None of the values in this table are measured. The mean nearest-neighbour distance and band gap of these 13 films with (100) faces that contain oxygen come from LDA calculations carried out in VASP 6.6.1.

| crystal | crystal structure | film | mean nearest-neighbour distance (Å) | band gap (eV) |
|---|---|---|---|---|
| TaNbO5(100) | Pmn2_1 | 5.7 Å | 1.869 | 2.2 |
| ZrO2(100) | Pca2_1 | 7.8 Å | 2.013 | 3.5 |
| Li3AlMo2O6(100) | C2/m | 13.5 Å | 1.932 | 0.0 |
| PrClO(100) | P4/nmm | 3.9 Å | 2.420 | 0.0 |
| V5S2O8(100) | – | 11 Å, S at the surface | 1.884 | 0.0 |
| SnSiO4(100) | P-42_1m | 8.9 Å | 1.789 | 2.0 |
| VIrO4(100) | Cmmm | 6.3 Å | 1.858 | 0.0 |
| TiWO4(100) | I-4m2 | 7.7 Å | 1.881 | 0.0 |
| SiPbO4(100) | Pmn2_1 | 7.5 Å | 1.858 | 0.0 |
| TaAlO4(100) | I-4m2 | 3.8 Å | 1.845 | 4.2 |
| Zr2TeSO2(100) | P2_1 | 17.4 Å | 2.253 | 1.0 |
| Li2HfO3(100) | C2/m | 4.7 Å | 2.062 | 4.1 |
| Ca2CuCl2O2(100) | I4/mmm | 7.6 Å | 2.236 | 0.0 |

Knowing the mean nearest-neighbour distance of a crystal here tells you little about its band gap.